**Computed values for films with (110) faces that contain cadmium: mean nearest-neighbour distance and work function**

Below, the mean nearest-neighbour distance and work function of 9 films with (110) faces that contain cadmium are shown. These values were obtained from PBE calculations in Quantum ESPRESSO.

| crystal | crystal structure | film | mean nearest-neighbour distance (Å) | work function (eV) |
|---|---|---|---|---|
| Na2CdPb(110) | F-43m | 10.6 Å | 3.158 | 3.04 |
| NaTl3Cd2(110) | – | 8 Å, Cd at the surface | 3.285 | 3.76 |
| Li3Al5Cd2(110) | – | 11 Å, Cd at the surface | 2.750 | 3.77 |
| Cd2CuAuPb2(110) | F222 | 9.5 Å | 2.733 | 3.91 |
| LiInCdNi(110) | F-43m | 6.8 Å | 2.718 | 4.00 |
| CdRh2Pb3(110) | Fmm2 | 10.0 Å | 2.772 | 4.03 |
| MgCd(110) | Pmma | 5.5 Å | 2.963 | 4.05 |
| CdO(110) | rock salt | 6.8 Å | 2.271 | 5.01 |
| Cd3Hg2O5(110) | – | 8 Å, Hg at the surface | 2.332 | 5.42 |

Of all entries, the work function of Cd3Hg2O5(110) is largest (5.42 eV). That of Na2CdPb(110) is smallest (3.04 eV). In most cases, a larger work function goes with a smaller mean nearest-neighbour distance. Exceptions may occur.

One exception is MgCd(110) compared with Cd2CuAuPb2(110): MgCd(110) has the larger work function of the two (4.05 eV against 3.91 eV), yet its mean nearest-neighbour distance is larger (2.963 Å against 2.733 Å). If only the 3 crystals that contain lead are taken, the mean work function is 3.66 eV. For the others, the mean is 4.33 eV.